## Table of maximum shift of a host atom and outward shift of the neighbours for point defects in crystals that contain arsenic

Each of the 7 point defects in crystals that contain arsenic in the table has its maximum shift of a host atom and outward shift of the neighbours listed, as calculated with PBEsol+D3(BJ) in GPAW.

| crystal | crystal structure | defect | max. shift of a host atom (Å) | mean outward shift of neighbours (Å) |
|---|---|---|---|---|
| Ga5InAs4P2 | Pm | As vacancy (site 1 of 4), cell of 23 atoms | 0.80 | −0.2 |
| Si3As4 | P-43m | As vacancy, cell of 27 atoms | 1.44 | −0.5 |
| Ga5As4P | Cm | As vacancy (site 4 of 4), cell of 29 atoms | 0.64 | −0.3 |
| Ga2AsP | R3m | Ga-on-P antisite, cell of 28 atoms | 0.09 | 0.0 |
| Ga6As5P | P3m1 | As vacancy (site 3 of 5), cell of 35 atoms | 0.59 | −0.4 |
| Al3BAs2P2 | P3m1 | As-on-Al antisite (next to 4 As), cell of 32 atoms | 0.12 | 0.1 |
| AlIn2As3 | P3m1 | Al vacancy, cell of 23 atoms | 0.85 | −0.3 |

No crystal here exceeds the maximum shift of a host atom of the As vacancy in Si3As4, which is 1.44 Å, and none falls below that of the Ga-on-P antisite in Ga2AsP, which is 0.09 Å. There is a tendency for the outward shift of the neighbours to be smaller in crystals whose maximum shift of a host atom is larger. Compare the As vacancy in Ga5InAs4P2 with the As vacancy in Ga6As5P. With 0.80 Å, the As vacancy in Ga5InAs4P2 has a larger maximum shift of a host atom than the As vacancy in Ga6As5P (0.59 Å), and still its outward shift of the neighbours of −0.2 Å is larger than that of the As vacancy in Ga6As5P, which is −0.4 Å.